In the table that follows, 6 crystals of space group P-3m1 that contain nitrogen are listed together with their band gap and lattice parameter a. These values were not measured but calculated, with WC in GPAW. Unlike the other columns, the mean atomic mass was not calculated but taken from the chemical formula.

```
crystal   band gap (eV)  mean atomic mass (u)  a (Å)
YAl2N3              0.6                 30.82  3.085
Ti4Al2CN            0.0                 33.93  3.011
YIn2N3              0.9                 60.09  3.366
YGa2N3              1.1                 45.06  3.186
Hf4Al2CN            0.0                 99.24  3.218
YSc2N3              0.0                 36.81  3.253
```

No consistent rise or fall of the band gap appeared in the series YAl2N3 0.6 eV, YGa2N3 1.1 eV, YIn2N3 0.9 eV, although only one element changed, down its group. The values of the lattice parameter a were scattered without a clear pattern when set against the band gap. Splitting the table into the 3 crystals that contain aluminium and the rest gave mean values of the band gap of 0.2 eV and 0.7 eV, respectively.